This table covers 16 crystals that contain selenium. Its columns show the longitudinal speed of sound, transverse speed of sound and shear modulus. Each value is the result of a calculation with SOGGA, done in VASP 6.6.1.

```
crystal       structure  longitudinal speed of sound (km/s)  transverse speed of sound (km/s)  shear modulus (GPa)
Al4SeC2S            I-4                                 7.8                              4.40                62.28
TeSeO6              R-3                                 6.7                              4.40               115.20
NiSe          NiAs type                                 4.9                              2.06                33.51
HfSe          NiAs type                                 4.9                              2.90                97.79
Mg3BeSe4          P-43m                                 4.8                              2.34                19.26
In4SeC2S            I-4                                 4.7                              2.46                35.80
Lu4SeS3           Pm-3m                                 4.2                              2.16                43.94
Mg2GaAgSe4        I-42m                                 4.1                              1.85                15.51
GaAgSe2           I-42d                                 3.9                              1.74                17.55
MnSe          NiAs type                                 3.8                              2.27                33.92
CaMgGaAgSe4         I-4                                 3.7                              1.36                 7.94
InAgSe2           I-42d                                 3.6                              1.54                13.94
NaGa2AgSe4          I-4                                 3.5                              1.47                10.54
InAgTeSe     I2_12_12_1                                 3.4                              1.51                13.73
Hg2SeS               Cm                                 3.1                              1.34                14.23
HgSe           wurtzite                                 3.0                              1.31                13.84
```

The shear modulus ranges from 7.94 GPa for CaMgGaAgSe4 up to 115.20 GPa for TeSeO6. The transverse speed of sound and the shear modulus tend to rise together. Where the transverse speed of sound is higher, the shear modulus is usually higher too. Not every crystal fits. InAgTeSe has a higher transverse speed of sound than Hg2SeS, 1.51 km/s against 1.34 km/s. Yet its shear modulus is lower, 13.73 GPa against 14.23 GPa. Split the table in two. The 6 crystals that contain silver average 13.20 GPa in shear modulus, the rest 46.98 GPa.